Table of mean nearest-neighbour distance, band gap and density for crystals that contain oxygen

Quantum ESPRESSO calculations with PBEsol gave the mean nearest-neighbour distance, band gap and density of the 15 crystals that contain oxygen in the table.

```
crystal         structure  mean nearest-neighbour distance (Å)  band gap (eV)  density (g/cm³)
BiO2             I4_1/amd                                2.222          0.000              7.6
BaSrIr2O6          P4/mmm                                2.143          0.000              9.3
SrZr2Nb2Pb2O12       R-3m                                2.122          2.225              6.7
In2O3                 R3m                                2.119          0.574              6.9
RuSbO3                R3c                                2.076          0.000              8.0
CsAsO2               Pbcm                                2.069          3.726              4.5
Sr2NbSbO6            Pmm2                                2.061          0.583              5.1
YScAl2O6            Fm-3m                                1.971          1.782              4.9
Ta3NbO10               Cm                                1.930          1.910              6.8
CaCu2O2          I4_1/amd                                1.919          1.295              5.2
LiAl10CuO16          P2/m                                1.838          0.549              3.9
Ti2SnO6                C2                                1.818          3.646              3.1
SnSiO3                 Cm                                1.797          0.000              4.8
InAsO4             I4_1/a                                1.796          1.464              6.5
AgNO3                R-3c                                1.494          1.563              4.4
```

In this table, a larger mean nearest-neighbour distance usually comes with a higher density. Not every pair fits. Although the mean nearest-neighbour distance of CsAsO2 is larger than that of InAsO4 (2.069 Å, 1.796 Å), its density, 4.5 g/cm³, is lower than the 6.5 g/cm³ of InAsO4. For RuSbO3, the mean nearest-neighbour distance is 2.076 Å and the density is 8.0 g/cm³. For CsAsO2, they are 2.069 Å and 4.5 g/cm³. The mean nearest-neighbour distances nearly agree, while the densities do not. Of all entries, BiO2 reaches the largest mean nearest-neighbour distance, 2.222 Å, while AgNO3 has the smallest mean nearest-neighbour distance, 1.494 Å. Some of these crystals exist only on paper, and calculations of this kind do not show which of them can be made.